Here we summarize HSE06 calculations in the unnamed plane-wave code of the minimum optical phonon frequency and density for 9 crystals that contain vanadium.

| crystal | structure | min. optical phonon at Γ (cm⁻¹) | density (g/cm³) |
|---|---|---|---|
| MgVN2 | P3m1 | -1074.1 | 4.1 |
| HfNbV2N4 | P4/mmm | -708.9 | 8.6 |
| VO2 | P4_2/mnm | -201.1 | 4.7 |
| V5Mo3 | P4/mmm | -88.9 | 8.2 |
| VS2 | rutile | 53.1 | 3.8 |
| V2W3C5 | P-6m2 | 76.8 | 12.1 |
| V6SnSb | Pm-3 | 99.3 | 7.7 |
| Ti2VC3 | P-3m1 | 188.3 | 5.3 |
| TiVC2 | R-3m | 228.9 | 5.5 |

Of all the crystals listed, TiVC2 has the highest minimum optical phonon frequency (228.9 cm⁻¹) and MgVN2 the lowest (-1074.1 cm⁻¹). Sorting the crystals by minimum optical phonon frequency does not put them in any recognizable order of density. The mean minimum optical phonon frequency is 164.7 cm⁻¹ for the 3 crystals that contain carbon and -320.1 cm⁻¹ for all others.

A word on reading the phonon table: frequencies are imaginary wherever a negative number is shown, and that tells us the structure is unstable in this form.